### Table of band gaps for crystals that contain strontium

The band gaps in this table come from r2SCANh calculations in the unnamed plane-wave code and cover 8 crystals that contain strontium. Before these calculations, the structures had been relaxed with PBE. The mean atomic mass column comes from the chemical formula alone.

| crystal | structure | band gap (eV) | mean atomic mass (u) |
|---|---|---|---|
| BaSrCa2Ti4O12 | I4/mmm | 3.006 | 34 |
| Sr3SiSe | P3m1 | 1.282 | 74 |
| SrCaZr2O6 | P4/mmm | 4.707 | 41 |
| Sr2ZrTiO6 | I4/m | 3.865 | 41 |
| Sr2ZrTiO6 | P4/mmm | 3.595 | 41 |
| BaSr2MgGe2O8 | P-3m1 | 5.321 | 44 |
| SrCaTi2O6 | P4/mmm | 3.032 | 32 |
| SrCaTi2O6 | Pmm2 | 3.314 | 32 |

Between mean atomic mass and band gap there is no clear pattern in this table. Band gap ranges from 1.282 eV for Sr3SiSe up to 5.321 eV for BaSr2MgGe2O8.